## Calculated maximum zone-centre phonon frequency without LO shift, minimum optical phonon frequency, density and mean nearest-neighbour distance for crystals that contain tin

Here we give calculated maximum zone-centre phonon frequency without LO shift, minimum optical phonon frequency, density and mean nearest-neighbour distance for 9 crystals that contain tin. All values come from SevenNet-l3i5 runs in SevenNet.

```
crystal	structure	max. phonon at Γ, no LO shift (cm⁻¹)	min. optical phonon at Γ (cm⁻¹)	density (g/cm³)	mean nearest-neighbour distance (Å)
Th5Sn3	P6_3/mcm	132	39.03	10.122	3.23
Cu4Au3PdSn4	Amm2	188	27.00	10.723	2.69
MnRu5Sn6	C2/m	233	41.71	8.906	2.66
SiGe4Sn5	R3m	297	25.55	5.180	2.62
SnPbO3	cubic perovskite	624	-109.59	8.840	2.23
RbLaSn2O6	I-42m	669	-106.04	6.615	2.21
KLaSn2O6	P4/mmm	686	38.63	6.137	2.21
SiGeSn4O8	P3m1	837	-177.94	4.951	1.96
Ge3Sn3N8	P-6	798	-40.51	5.472	1.91
```

Broadly, a higher maximum zone-centre phonon frequency without LO shift goes with a smaller mean nearest-neighbour distance in this set. Despite a maximum zone-centre phonon frequency without LO shift of 837 cm⁻¹, higher than the 798 cm⁻¹ of Ge3Sn3N8, SiGeSn4O8 has a mean nearest-neighbour distance of 1.96 Å, which is larger than the 1.91 Å of Ge3Sn3N8. The largest mean nearest-neighbour distance in the table belongs to Th5Sn3 (3.23 Å), the smallest to Ge3Sn3N8 (1.91 Å).

Negative entries in the phonon table stand for imaginary frequencies, so the structure is not stable in this form.